PBEsol calculations performed in GPAW provide the minimum direct gap and effective electron mass of the 17 crystals that contain tellurium collected here. Prior to these calculations, all structures were relaxed with r2SCAN. No calculation is needed for the mean atomic mass, which follows from the composition given by the formula.

```
crystal              minimum direct gap (eV)  mean atomic mass (u)  electron mass (mₑ)
ZnGaInTe4 (I-4)                          0.9                   109                0.09
Mg2Cd2Te2SeS (Pmm2)                      1.0                    80                0.14
ZnBeHgTe3 (Cm)                           0.8                   110                0.08
ZnCd3Te4 (Pm)                            0.6                   114                0.06
Zn7HgTe7Se (Pm)                          0.5                   102                0.07
MgCd3Te2Se2 (P3m1)                       0.4                    97                0.08
CaMg2CdTe4 (Cm)                          1.7                    89                0.16
Zn3Te2Se (C222)                          0.4                    88                0.05
ZnHgSnTe3 (Cm)                           1.0                   128                0.38
CdPbTe2 (P3m1)                           1.3                   144                0.33
Mg3Te2Se (C222)                          1.1                    68                0.15
NaBiTe2 (Fdd2)                           0.9                   122                0.20
TeSO6 (R-3)                              1.5                    32                0.50
TaAu3Te2S2 (Cmm2)                        1.2                   136                0.24
NaBiTe2 (I4_1/amd)                       0.4                   122                0.06
ZnTeO4 (P2/c)                            1.1                    43                0.21
MgZnHgTe3 (Cm)                           0.7                   112                0.07
```

A larger effective electron mass is, for most entries, accompanied by a larger minimum direct gap. One exception concerns ZnHgSnTe3 and CaMg2CdTe4. The effective electron mass is larger for ZnHgSnTe3 (0.38 mₑ) than for CaMg2CdTe4 (0.16 mₑ), whereas the minimum direct gap is smaller for ZnHgSnTe3 (1.0 eV) than for CaMg2CdTe4 (1.7 eV).

MgCd3Te2Se2 and ZnCd3Te4 form another such case. With 0.08 mₑ, MgCd3Te2Se2 has a larger effective electron mass than ZnCd3Te4 with 0.06 mₑ, but its minimum direct gap is smaller, at 0.4 eV against 0.6 eV. The mean minimum direct gap is 1.2 eV for the 3 crystals that contain sulfur and 0.8 eV for all other crystals in the table.